For 10 crystals of two elements I calculated volume per atom and density with PBE+SOC. The runs were done in the unnamed plane-wave code, and the results are in the table. Mean atomic mass comes from the formula alone, not from the calculations.

| crystal | structure | volume per atom (Å³) | mean atomic mass (u) | density (g/cm³) |
|---|---|---|---|---|
| ZrSi2 | I4/mmm | 16.509 | 49 | 4.94 |
| TaSi2 | I4/mmm | 14.743 | 79 | 8.90 |
| YbO | rock salt | 13.861 | 95 | 11.32 |
| WN | wurtzite | 11.857 | 99 | 13.85 |
| YbS | rock salt | 21.386 | 103 | 7.96 |
| BaZr3 | Fm-3m | 26.511 | 103 | 6.44 |
| YbSe | rock salt | 24.698 | 126 | 8.47 |
| NbW | P4/mmm | 17.012 | 138 | 13.51 |
| RbAu | CsCl type | 36.816 | 141 | 6.37 |
| CsAu | CsCl type | 41.552 | 165 | 6.59 |

In most cases, the crystal with the higher mean atomic mass also has the larger volume per atom. WN and ZrSi2 do not fit the tendency. The mean atomic mass of WN is higher (99 u against 49 u), while its volume per atom is smaller (11.857 Å³ against 16.509 Å³). A further exception is NbW against BaZr3. NbW has 138 u for mean atomic mass and BaZr3 has 103 u, so NbW has the higher mean atomic mass, while the volume per atom of NbW (17.012 Å³) is smaller than that of BaZr3 (26.511 Å³). Of all entries, CsAu has the largest volume per atom, at 41.552 Å³. WN has the smallest, at 11.857 Å³.